### Crystals of four elements: maximum zone-centre phonon frequency without LO shift and volume per atom

The table below lists the maximum zone-centre phonon frequency without LO shift and volume per atom of 18 crystals of four elements, calculated with MACE-MPA-0 in MACE 0.3.16.

```json
[
  {"crystal": "Mn2CdSiO6 (P-3m1)", "max. phonon at Γ, no LO shift (cm⁻¹)": 666, "volume per atom (Å³)": 11.27},
  {"crystal": "Hf2SiSnO8 (Imm2)", "max. phonon at Γ, no LO shift (cm⁻¹)": 813, "volume per atom (Å³)": 11.49},
  {"crystal": "HfTi2SiO8 (Pmm2)", "max. phonon at Γ, no LO shift (cm⁻¹)": 793, "volume per atom (Å³)": 11.72},
  {"crystal": "Co2Ni4PdPt (Pmmm)", "max. phonon at Γ, no LO shift (cm⁻¹)": 233, "volume per atom (Å³)": 12.25},
  {"crystal": "AlFeBi2O6 (R3)", "max. phonon at Γ, no LO shift (cm⁻¹)": 616, "volume per atom (Å³)": 12.36},
  {"crystal": "CdSi2PbO7 (C2)", "max. phonon at Γ, no LO shift (cm⁻¹)": 1038, "volume per atom (Å³)": 13.10},
  {"crystal": "LaSc2AlO6 (P-3m1)", "max. phonon at Γ, no LO shift (cm⁻¹)": 626, "volume per atom (Å³)": 13.27},
  {"crystal": "ZnGeSnO4 (Pmma)", "max. phonon at Γ, no LO shift (cm⁻¹)": 636, "volume per atom (Å³)": 13.50},
  {"crystal": "ScIn3Cd2O8 (R-3m)", "max. phonon at Γ, no LO shift (cm⁻¹)": 574, "volume per atom (Å³)": 14.21},
  {"crystal": "ZrHfGe2S8 (Immm)", "max. phonon at Γ, no LO shift (cm⁻¹)": 352, "volume per atom (Å³)": 21.17},
  {"crystal": "Al4FeHgSe8 (F-43m)", "max. phonon at Γ, no LO shift (cm⁻¹)": 327, "volume per atom (Å³)": 22.58},
  {"crystal": "GaAgTeSe (P4mm)", "max. phonon at Γ, no LO shift (cm⁻¹)": 112, "volume per atom (Å³)": 22.75},
  {"crystal": "Al4SbAsP2 (P-42m)", "max. phonon at Γ, no LO shift (cm⁻¹)": 372, "volume per atom (Å³)": 23.24},
  {"crystal": "AlGaIn3P5 (Cm)", "max. phonon at Γ, no LO shift (cm⁻¹)": 402, "volume per atom (Å³)": 24.21},
  {"crystal": "La4Se3S2O2 (Amm2)", "max. phonon at Γ, no LO shift (cm⁻¹)": 378, "volume per atom (Å³)": 25.02},
  {"crystal": "GaAgAsCl (I2_12_12_1)", "max. phonon at Γ, no LO shift (cm⁻¹)": 260, "volume per atom (Å³)": 27.25},
  {"crystal": "CdAu2GeSe4 (Amm2)", "max. phonon at Γ, no LO shift (cm⁻¹)": 198, "volume per atom (Å³)": 27.45},
  {"crystal": "Na2YAgBr6 (Fm-3m)", "max. phonon at Γ, no LO shift (cm⁻¹)": 185, "volume per atom (Å³)": 35.72}
]
```

The volume per atom ranged from 11.27 Å³ for Mn2CdSiO6 to 35.72 Å³ for Na2YAgBr6. On the whole, the maximum zone-centre phonon frequency without LO shift tended to be lower where the volume per atom was larger. AlGaIn3P5 and Co2Ni4PdPt went against the tendency. The volume per atom was larger for AlGaIn3P5 (24.21 Å³) than for Co2Ni4PdPt (12.25 Å³), while the maximum zone-centre phonon frequency without LO shift of AlGaIn3P5 (402 cm⁻¹) was higher than that of Co2Ni4PdPt (233 cm⁻¹). Likewise, GaAgAsCl had a larger volume per atom than GaAgTeSe, 27.25 Å³ as opposed to 22.75 Å³, while the maximum zone-centre phonon frequency without LO shift of GaAgAsCl was higher than that of GaAgTeSe, 260 cm⁻¹ as opposed to 112 cm⁻¹. The volume per atom hardly separated Co2Ni4PdPt (12.25 Å³) from AlFeBi2O6 (12.36 Å³). The maximum zone-centre phonon frequency without LO shift did: 233 cm⁻¹ for Co2Ni4PdPt, 616 cm⁻¹ for AlFeBi2O6.

Whether all of these crystals can actually be made was not shown by the calculations, and some exist only on paper.